### Crystals of space group P6/mmm: mean nearest-neighbour distance and Fermi velocity

For 7 crystals of space group P6/mmm, mean nearest-neighbour distance and Fermi velocity were computed at the r2SCAN+D3(BJ) level using VASP and are summarized in the table.

| crystal | mean nearest-neighbour distance (Å) | mean Fermi velocity (×10⁵ m/s) |
|---|---|---|
| BaAs2 | 2.95 | 3.9 |
| BaSb2 | 3.25 | 4.8 |
| BaSi2 | 2.74 | 5.9 |
| BaAu2 | 3.02 | 7.5 |
| BaC2 | 2.17 | 8.1 |
| TlBi2 | 3.31 | 10.8 |
| Si2Sn | 2.62 | 10.9 |

Fermi velocity varies independently of mean nearest-neighbour distance across the listed crystals, as far as the table shows. Among the listed crystals, mean nearest-neighbour distance is largest for TlBi2 (3.31 Å) and smallest for BaC2 (2.17 Å).